For 8 crystals that contain selenium, the Debye temperature, mean nearest-neighbour distance, effective electron mass and bulk modulus were calculated with PBEsol in VASP. The values are collected in the following table.

| crystal | elastic Debye temperature (K) | mean nearest-neighbour distance (Å) | electron mass (mₑ) | bulk modulus (GPa) |
|---|---|---|---|---|
| Na2MgSnSe3S (Cm) | 145.54 | 2.548 | 0.243 | 31.17 |
| Zn3Cd3Se5S (P3m1) | 220.35 | 2.489 | 0.076 | 58.45 |
| CaMg3Se4 (Pm-3m) | 369.48 | 2.788 | 0.280 | 60.80 |
| Ca3VSe4 (Pm-3m) | 338.86 | 2.859 | 0.880 | 57.23 |
| Ca3MgSe4 (Pm-3m) | 342.14 | 2.894 | 0.170 | 54.28 |
| Mg4Te2SeS (Pm) | 216.45 | 2.567 | 0.212 | 42.71 |
| Mg2SeS (Cm) | 280.93 | 2.480 | 0.224 | 52.88 |
| LiSbSe2 (R-3m) | 261.94 | 2.798 | 0.167 | 43.44 |

Of all entries, CaMg3Se4 shows the highest bulk modulus and Na2MgSnSe3S the lowest, with values of 60.80 GPa and 31.17 GPa. For most pairs of crystals, the one with the higher Debye temperature also has the higher bulk modulus.

Ca3MgSe4 and Zn3Cd3Se5S run against this tendency. Ca3MgSe4 has the higher Debye temperature of the two (342.14 K and 220.35 K), while its bulk modulus is lower (54.28 GPa and 58.45 GPa). A mean bulk modulus of 57.44 GPa is found for the 3 crystals that contain calcium, compared with 45.73 GPa for the rest. Although the Debye temperature of Zn3Cd3Se5S (220.35 K) is close to that of Mg4Te2SeS (216.45 K), their bulk modulus differs clearly: 58.45 GPa against 42.71 GPa.